Band gaps for a set of crystals that contain sulfur

Below you will find 9 crystals that contain sulfur, together with their band gaps. These numbers were calculated using VASP 6.6.1 and RS-DDH. Before these calculations, the crystal structures were relaxed with a different method, HSE06. Bear in mind that the mean atomic mass needs no calculation of this kind, since it comes straight from the formula.

\begin{tabular}{lrr}
\hline
crystal & band gap (eV) & mean atomic mass (u) \\
\hline
CsRbS (P4/nmm) & 3.58 & 83 \\
AlCuS2 (R-3m) & 2.77 & 39 \\
AgGaS2 (I-42d) & 2.18 & 60 \\
RbKS (P4/nmm) & 4.02 & 52 \\
AlGa2Cu3S6 (C2/m) & 1.90 & 46 \\
AlAuS2 (I-42d) & 1.93 & 72 \\
Al2CuAuS4 (I-4) & 2.58 & 55 \\
RbLiS (P4/nmm) & 4.59 & 41 \\
AlCuS2 (I-42d) & 3.26 & 39 \\
\hline
\end{tabular}

Of the crystals in the table, RbLiS has the largest band gap, at 4.59 eV, and AlGa2Cu3S6 has the smallest, at 1.90 eV. Sorting the table by mean atomic mass does not put the band gap into any recognisable order. Among the crystals in the table, 3 contain rubidium. Their mean band gap is 4.06 eV, whereas the mean for the others is 2.44 eV.